**Volume per atom and density of crystals of space group P4/nmm**

Calculated values of volume per atom and density are reported here for 13 crystals of space group P4/nmm. They were obtained with VASP at the PBE level. We note that the mean atomic mass follows from the composition and was not computed.

| crystal | volume per atom (Å³) | mean atomic mass (u) | density (g/cm³) |
|---|---|---|---|
| GaC2 | 11.0 | 31.25 | 4.7 |
| CdH2 | 12.1 | 38.14 | 5.2 |
| InH | 16.6 | 57.91 | 5.8 |
| EuAgSeF | 20.5 | 89.45 | 7.2 |
| ZrTaN | 14.6 | 95.39 | 10.8 |
| CsBr2 | 41.7 | 97.57 | 3.9 |
| LaCuSb2 | 25.2 | 111.49 | 7.3 |
| SmNb | 25.6 | 121.63 | 7.9 |
| RbBiAs | 39.6 | 123.12 | 5.2 |
| WMo2 | 16.0 | 125.25 | 13.0 |
| TiTl | 22.4 | 126.12 | 9.3 |
| CsBa | 83.1 | 135.12 | 2.7 |
| GeBi5O | 27.0 | 161.93 | 10.0 |

Across the table, the volume per atom is largest for CsBa (83.1 Å³) and smallest for GaC2 (11.0 Å³). As a rule, though not in every case, the mean atomic mass is higher for crystals whose volume per atom is larger.

CsBr2 and TiTl depart from this trend: CsBr2 has the larger volume per atom (41.7 Å³ against 22.4 Å³), yet its mean atomic mass is lower (97.57 u against 126.12 u). LaCuSb2 and WMo2 also run counter to the trend: although the volume per atom of LaCuSb2 is larger (25.2 Å³ compared with 16.0 Å³), its mean atomic mass, at 111.49 u, is lower than that of WMo2, at 125.25 u.